Please find below the minimum direct gap and mean nearest-neighbour distance of 19 crystals that contain titanium, which I calculated with rSCAN in VASP. The mean atomic mass follows from the formula alone and was not calculated.

| crystal | mean atomic mass (u) | minimum direct gap (eV) | mean nearest-neighbour distance (Å) |
|---|---|---|---|
| TiPtGe (half-Heusler) | 105.2 | 1.9 | 2.5758 |
| Ti2SnPb3O9 (Pm) | 65.3 | 2.5 | 2.0322 |
| Ba2TiSnO6 (P4mm) | 53.7 | 3.4 | 2.1393 |
| Hf3Ti2O10 (I4/mmm) | 52.7 | 1.8 | 2.1301 |
| Ba3Zr2TiO9 (P-3m1) | 52.4 | 3.2 | 2.2064 |
| BaTiO3 (R3m) | 46.6 | 3.2 | 2.0619 |
| BaTiO3 (Amm2) | 46.6 | 3.0 | 2.0745 |
| BaTiO3 (P4mm) | 46.6 | 2.6 | 2.0957 |
| Ba2SrTi3O9 (P4mm) | 43.3 | 2.6 | 2.0897 |
| BaSrTi2O6 (P4mm) | 41.7 | 2.6 | 2.0925 |
| Sr2ZrTiO6 (P4mm) | 41.0 | 3.0 | 2.0910 |
| HfTi3O8 (C2/m) | 37.5 | 2.3 | 1.9640 |
| SrTiO3 (I4/mcm) | 36.7 | 2.3 | 2.0990 |
| SrTiO3 (cubic perovskite) | 36.7 | 2.6 | 2.1156 |
| NaLaTi2O6 (Fm-3m) | 35.4 | 2.2 | 2.0987 |
| ZrTiO4 (R-3m) | 33.8 | 2.1 | 2.0774 |
| TiGeO4 (Cmmm) | 30.7 | 1.6 | 1.9112 |
| TiNF (half-Heusler) | 27.0 | 2.6 | 2.1176 |
| TiSi2GeO8 (P3m1) | 25.4 | 5.1 | 1.6578 |

I see no clear relation between the mean atomic mass and the minimum direct gap in this table. Hf3Ti2O10 and Ba3Zr2TiO9 have nearly the same mean atomic mass (52.7 u and 52.4 u) but clearly different values of minimum direct gap (1.8 eV and 3.2 eV).